The table below collects the calculated Young's modulus, maximum zone-centre phonon frequency without LO shift and mean nearest-neighbour distance of 12 crystals that contain phosphorus, obtained with PET-MAD-S 1.6 in UPET.

```
crystal,Young's modulus (GPa),"max. phonon at Γ, no LO shift (cm⁻¹)",mean nearest-neighbour distance (Å)
TaNb3AsP3 (Cm),244.3,378.0,2.54
Nb4AsP3 (Cm),243.0,376.2,2.55
Al2GaIn2P5 (Cm),100.7,431.1,2.40
GaIn4P5 (Imm2),87.0,352.2,2.48
AlIn2As2P (Cm),81.5,403.3,2.46
AlIn4Sb3P2 (R3m),61.8,318.0,2.62
In6Sb3As2P (Pm),59.4,292.5,2.66
In4Sb3P (Cm),57.2,292.9,2.69
Ga2InBi2P (P3m1),55.6,324.7,2.60
Mg2Pb2As3P (R3m),51.6,342.1,2.61
RbMgInP2 (P-4m2),30.1,321.5,2.77
In3BiAs3P (Amm2),17.9,273.4,2.66
```

Between In3BiAs3P and TaNb3AsP3 lies the full spread in Young's modulus, from 17.9 GPa to 244.3 GPa. Broadly, the Young's modulus and the mean nearest-neighbour distance move in opposite directions, with some exceptions. For Nb4AsP3, the Young's modulus of 243.0 GPa exceeds the 81.5 GPa of AlIn2As2P, yet its mean nearest-neighbour distance is larger, 2.55 Å against 2.46 Å, contrary to the trend. For the 9 crystals that contain indium, the Young's modulus averages 61.2 GPa, whereas the other crystals average 179.6 GPa.